Here are the maximum zone-centre phonon frequency without LO shift and density I calculated for 10 crystals of two elements, using PET-OMAD-S as implemented in UPET 0.3.1. The column with the mean atomic mass needs no calculation, as it is fixed by the formula.

| crystal | structure | max. phonon at Γ, no LO shift (cm⁻¹) | mean atomic mass (u) | density (g/cm³) |
|---|---|---|---|---|
| CdPt2 | cubic Laves | 264.19 | 167.52 | 16.219 |
| AlPt | CsCl type | 225.66 | 111.03 | 12.879 |
| LiAg7 | Fm-3m | 294.86 | 95.25 | 9.682 |
| Bi3Sb | R3m | 128.24 | 187.17 | 9.346 |
| PdTe2 | Pa-3 | 170.39 | 120.54 | 8.404 |
| GeSn | Pmma | 233.19 | 95.67 | 5.563 |
| ZnAl | WC type | 272.54 | 46.18 | 4.905 |
| SrCl2 | fluorite | 177.76 | 52.84 | 3.195 |
| Al2S3 | R-3c | 404.61 | 30.03 | 2.918 |
| Si7Ge | Amm2 | 497.10 | 33.65 | 2.751 |

Of all the crystals in the table, Si7Ge has the highest maximum zone-centre phonon frequency without LO shift, at 497.10 cm⁻¹, while Bi3Sb has the lowest, at 128.24 cm⁻¹. The mean atomic mass tends to move opposite to the maximum zone-centre phonon frequency without LO shift, in the sense that crystals whose maximum zone-centre phonon frequency without LO shift is higher mostly have a lower mean atomic mass. CdPt2 and SrCl2 go against the trend. With a maximum zone-centre phonon frequency without LO shift of 264.19 cm⁻¹, CdPt2 lies above SrCl2 at 177.76 cm⁻¹, while its mean atomic mass is higher, at 167.52 u against 52.84 u.